This table gives calculated values of the energy above the bulk, layer spacing and minimum direct gap for 13 sheets that contain tellurium. The calculations used rev-vdW-DF2 as implemented in VASP.

```
crystal	form	energy above the bulk (J/m²)	layer spacing (Å)	minimum direct gap (eV)
InSbTe2Se	2 layers	0.353	9.8331	0.3
BiSb3Te3Se3	2 layers	0.360	9.9587	0.4
PbSb2Te4	2 layers	0.370	13.9677	0.4
Sb4Te2Se3S	2 layers	0.399	9.7405	0.4
BiSbTe2S	2 layers	0.419	9.9267	0.4
BiSb5Te9	2 layers	0.356	10.2082	0.4
Bi2Sb2Te5S	2 layers	0.339	10.1854	0.5
BiSbTeSe2	2 layers	0.356	9.7525	0.6
Sc2TeSe2	3 layers	0.327	9.6144	0.8
GaInTeSe	3 layers	0.378	4.9850	0.9
Pb4TeSe2S	2 layers	0.440	6.0509	0.9
W2Te3S	2 layers	0.334	7.1413	1.0
CdMoTeO6	2 layers	0.453	9.0858	3.1
```

As a rule, a larger minimum direct gap goes with a smaller layer spacing, though the pattern is not strict. The trend does not hold everywhere. Compared with InSbTe2Se, PbSb2Te4 has a larger minimum direct gap (0.4 eV against 0.3 eV), but its layer spacing is larger (13.9677 Å against 9.8331 Å). A mean layer spacing of 10.4466 Å is found for the 8 crystals that contain antimony, against 7.3755 Å for all other entries.